Calculated density of states near the Fermi level and work function for films with (100) faces

The table lists the density of states near the Fermi level and work function of 14 films with (100) faces, calculated with PBEsol in VASP 6.6.1. Structural relaxation had been performed beforehand with PBE.

| crystal | crystal structure | film | DOS within 0.2 eV of the Fermi level (states/eV per atom) | work function (eV) |
|---|---|---|---|---|
| NiRu2Si6(100) | Immm | 3.9 Å | 0.36 | 4.79 |
| MgCu2SnSe4(100) | C2/m | 12.6 Å | 0.40 | 5.60 |
| NiSi(100) | Pnma | 10.4 Å | 0.40 | 4.90 |
| HfPtSi2(100) | Pmn2_1 | 6.2 Å | 0.45 | 4.45 |
| PdPtSi2(100) | Pmn2_1 | 5.3 Å | 0.45 | 4.78 |
| NiGe(100) | Pnma | 10.8 Å | 0.46 | 4.70 |
| TiPtSi2(100) | Pmn2_1 | 8.1 Å | 0.50 | 4.48 |
| ScCu3(100) | I4/mmm | 7.9 Å | 0.62 | 3.92 |
| CoNiSiGe(100) | P2_1 | 9.2 Å | 0.63 | 4.75 |
| LaNi2P2(100) | I4/mmm | 8.0 Å | 0.74 | 3.96 |
| LaPt2SiGe(100) | P4/nmm | 4.4 Å | 0.75 | 4.17 |
| Mn2Al5(100) | P4/mbm | 4.4 Å | 0.77 | 4.19 |
| Nb3Ga2(100) | P4/mbm | 10.4 Å | 0.77 | 4.31 |
| TiCu(100) | P4/nmm | 9.4 Å | 0.87 | 3.67 |

The density of states near the Fermi level tended to fall as the work function rose. One deviation concerned Nb3Ga2(100) and ScCu3(100). Although Nb3Ga2(100) had the larger work function, with 4.31 eV against 3.92 eV, its density of states near the Fermi level (0.77 states/eV per atom) was higher than that of ScCu3(100) (0.62 states/eV per atom). The extremes of the density of states near the Fermi level were 0.87 states/eV per atom for TiCu(100) and 0.36 states/eV per atom for NiRu2Si6(100). A mean density of states near the Fermi level of 0.51 states/eV per atom was found for the 7 crystals that contain silicon, and one of 0.66 states/eV per atom for the rest.